Listed below are the distance to the site's neighbours and change in volume per atom of 12 point defects in crystals that contain rhodium, as calculated with PET-OMat-S in UPET.

| crystal | crystal structure | defect | mean distance to neighbours (Å) | change in volume (%) |
|---|---|---|---|---|
| ThGaRh | P-62m | 16.7% Zr | 3.0509 | -2.678 |
| YRh | CsCl type | 6.25% Ir | 2.9632 | -0.025 |
| HfRh3 | Cu3Au type | Ta-doped, cell of 32 atoms | 2.7524 | -0.428 |
| BaRh2As2 | I4/mmm | Pb-doped, cell of 25 atoms | 2.7306 | 2.180 |
| CrRh3 | Cu3Au type | 16.7% Pt | 2.6940 | 1.665 |
| Al3Rh2Ru | P4/mmm | Zn-doped, cell of 24 atoms | 2.6128 | 0.125 |
| Rh2As | antifluorite | Sb-doped, cell of 24 atoms | 2.5875 | 2.052 |
| Co3Rh2Ru | P3m1 | 8.33% Ni | 2.5865 | 0.047 |
| CoRh2O4 | spinel | In-doped, cell of 28 atoms | 2.1058 | 2.758 |
| MgRh2O4 | spinel | Ru-doped, cell of 28 atoms | 2.0759 | -0.051 |
| Rh2WO6 | P4_2/mnm | V-doped, cell of 36 atoms | 1.9756 | -1.222 |
| RhF3 | R-3c | 16.7% O | 1.8651 | -0.901 |

Of all entries, ThGaRh with 16.7% Zr has the largest distance to the site's neighbours (3.0509 Å) and RhF3 with 16.7% O the smallest (1.8651 Å). As far as this table goes, change in volume per atom does not follow distance to the site's neighbours in any clear way. For Ta-doped HfRh3 the distance to the site's neighbours is 2.7524 Å, for Pb-doped BaRh2As2 it is 2.7306 Å, almost the same. The change in volume per atom differs clearly, with -0.428 % for Ta-doped HfRh3 and 2.180 % for Pb-doped BaRh2As2. The 3 crystals that contain oxygen have a mean distance to the site's neighbours of 2.0524 Å. For the others, the mean is 2.6492 Å.